Calculations with PBE in VASP yield the volume per atom, maximum zone-centre phonon frequency without LO shift, minimum direct gap and minimum optical phonon frequency of the 16 crystals of space group P2_1/m in the table.

```
crystal   volume per atom (Å³)  max. phonon at Γ, no LO shift (cm⁻¹)  minimum direct gap (eV)  min. optical phonon at Γ (cm⁻¹)
Mg3ZnO4                   9.73                                   622                      3.2                              117
CaMgH4                   10.73                                  1403                      3.1                              106
HfSiO4                   10.97                                   996                      4.8                               68
ZrHfO4                   11.39                                   668                      4.3                               44
LaBO3                    13.11                                  1234                      4.3                               50
Li4H3IO3                 13.77                                  3653                      4.4                               43
LaAsO3                   14.50                                   699                      2.7                               22
BSbO3                    14.72                                  1198                      4.0                              -99
BaCNClO                  19.98                                  2211                      5.4                               56
ZrHfS4                   20.38                                   344                      1.2                               58
Si3Ge                    21.13                                   487                      0.3                               72
ZrHfSe4                  23.58                                   229                      0.7                               42
BaCSNCl                  24.27                                  2077                      4.2                               55
LaLuS3                   24.75                                   328                      1.9                               53
BaTeCNCl                 28.46                                  2060                      2.7                               36
LaLuSe3                  30.15                                   196                      1.5                               39
```

The minimum direct gap and the maximum zone-centre phonon frequency without LO shift tend to increase together across the table. The tendency does not hold for ZrHfO4 and BaTeCNCl: the minimum direct gap of ZrHfO4 is larger (4.3 eV against 2.7 eV), but its maximum zone-centre phonon frequency without LO shift, 668 cm⁻¹, is lower than that of BaTeCNCl, 2060 cm⁻¹. In the series ZrHfO4 4.3 eV, ZrHfS4 1.2 eV, ZrHfSe4 0.7 eV, one element descends its group and the minimum direct gap declines steadily. Imaginary phonon frequencies are listed in the table as negative values. Where they occur, the structure is not stable in the given form.